# Maximum gap near the Fermi level and substitution energy for point defects in crystals that contain aluminium

The table holds calculated maximum gap near the Fermi level and substitution energy. It covers 12 point defects in crystals that contain aluminium. The method is PBEsol, and the program is the unnamed code.

| crystal | crystal structure | defect | max. gap near the Fermi level (eV) | substitution energy (eV) |
|---|---|---|---|---|
| Al3InN4 | P3m1 | Ge-doped, cell of 32 atoms | 1.12 | 3.3 |
| Al3GaO6 | Cm | Si-doped, cell of 30 atoms | 3.48 | 3.7 |
| Al6GaP7 | Cm | Hg-doped, cell of 42 atoms | 1.34 | 2.3 |
| GaAlP2 | P3m1 | Pb-doped, cell of 36 atoms | 0.71 | 2.5 |
| Al2SbP | P-4m2 | Ge-doped, cell of 32 atoms | 0.32 | 0.8 |
| AlN | wurtzite | C-doped, +2.4% biaxial strain in the (0001) plane, cell of 48 atoms | 3.03 | 4.8 |
| AlGaO3 | R32 | Ce-doped, cell of 40 atoms | 3.39 | 1.9 |
| AlAuAsBr | Cc | Si-doped, cell of 32 atoms | 0.75 | 1.9 |
| Ga3AlN4 | P3m1 | C-doped, cell of 32 atoms | 1.90 | 3.6 |
| GaAlN2 | Cm | Ge-doped, cell of 36 atoms | 2.69 | 2.6 |
| AlBO3 | R-3c | Zn-doped, cell of 40 atoms | 5.28 | 6.3 |
| Al2InP3 | P3m1 | Pb-doped, −2.4% biaxial strain in the (0001) plane, cell of 24 atoms | 0.33 | 1.6 |

- The substitution energies mostly follow the maximum gaps near the Fermi level. A crystal with a larger maximum gap near the Fermi level usually has a higher substitution energy.
- Ce-doped AlGaO3 and Ge-doped Al3InN4 run against this tendency. The maximum gap near the Fermi level of Ce-doped AlGaO3 is larger, at 3.39 eV against 1.12 eV. Yet its substitution energy is lower, at 1.9 eV against 3.3 eV.
- The maximum gap near the Fermi level ranges from 0.32 eV for Ge-doped Al2SbP to 5.28 eV for Zn-doped AlBO3.
- The mean maximum gap near the Fermi level is 4.05 eV for the 3 crystals that contain oxygen. For the remaining crystals it is 1.35 eV.

Each defect energy assumes exchange of atoms with the pure elements. No charged defects are considered.